Calculated ionisation energy and minimum direct gap across films with (010) faces

The values of ionisation energy and minimum direct gap in the table come from WC calculations in Quantum ESPRESSO on 6 films with (010) faces. A relaxation with r2SCAN precedes these calculations and fixes the structures.

| crystal | crystal structure | film | ionisation energy (eV) | minimum direct gap (eV) |
|---|---|---|---|---|
| OsP2(010) | Pnnm | 5.9 Å | 5.111 | 0.4 |
| Mg2TaN3(010) | C2/m | 9.2 Å | 4.636 | 0.6 |
| Ga2InAs3(010) | Imm2 | 12.5 Å | 4.873 | 0.7 |
| Cd2HgTe2S(010) | Imm2 | 6.7 Å | 5.173 | 1.0 |
| Ta2O5(010) | Cmmm | 13.0 Å | 5.625 | 2.0 |
| ZnWO4(010) | P2/c | 11.4 Å | 7.221 | 3.2 |

Crystals with a larger minimum direct gap mostly have a higher ionisation energy as well. Mg2TaN3(010) and OsP2(010) run against this tendency: Mg2TaN3(010) has the larger minimum direct gap of the two (0.6 eV against 0.4 eV), yet its ionisation energy, 4.636 eV, is lower than that of OsP2(010), 5.111 eV. The ionisation energy reaches its maximum for ZnWO4(010) (7.221 eV) and its minimum for Mg2TaN3(010) (4.636 eV).